Calculations with PBEsol in VASP 6.6.1 yield the lattice parameter a, transverse speed of sound, heat capacity at 300 K and elastic constant C11 for 11 crystals of space group P3m1 that contain sulfur. These values make up the table.

\begin{tabular}{lrrrr}
\hline
crystal & a (Å) & transverse speed of sound (km/s) & isobaric heat capacity at 300 K (J/(K·mol of atoms)) & C11 (GPa) \\
\hline
LuCuS2 & 3.8029 & 2.409 & 23.36 & 155.46 \\
Zn2BeS3 & 3.6701 & 3.285 & 21.41 & 140.51 \\
Zn2SeS & 3.8819 & 2.519 & 23.24 & 115.36 \\
MgZn2S3 & 3.8503 & 2.791 & 22.36 & 115.09 \\
Zn2CdTeS2 & 4.0434 & 2.161 & 23.45 & 96.77 \\
CdZnS2 & 3.9375 & 2.250 & 22.95 & 95.65 \\
ZnHgS2 & 3.9475 & 1.901 & 23.11 & 91.12 \\
MgHgS2 & 4.0989 & 1.795 & 22.78 & 82.80 \\
Cd2SeS & 4.2154 & 1.740 & 23.66 & 79.98 \\
MgCd2TeS2 & 4.2366 & 1.859 & 23.39 & 77.45 \\
Mg2TeS & 4.2788 & 2.092 & 22.91 & 64.95 \\
\hline
\end{tabular}

On the whole, the crystals with the larger lattice parameter a are those with the lower elastic constant C11. LuCuS2 and Zn2BeS3 form an exception. The lattice parameter a of LuCuS2 (3.8029 Å) is larger than that of Zn2BeS3 (3.6701 Å). Even so, the elastic constant C11 of LuCuS2 (155.46 GPa) is higher than that of Zn2BeS3 (140.51 GPa).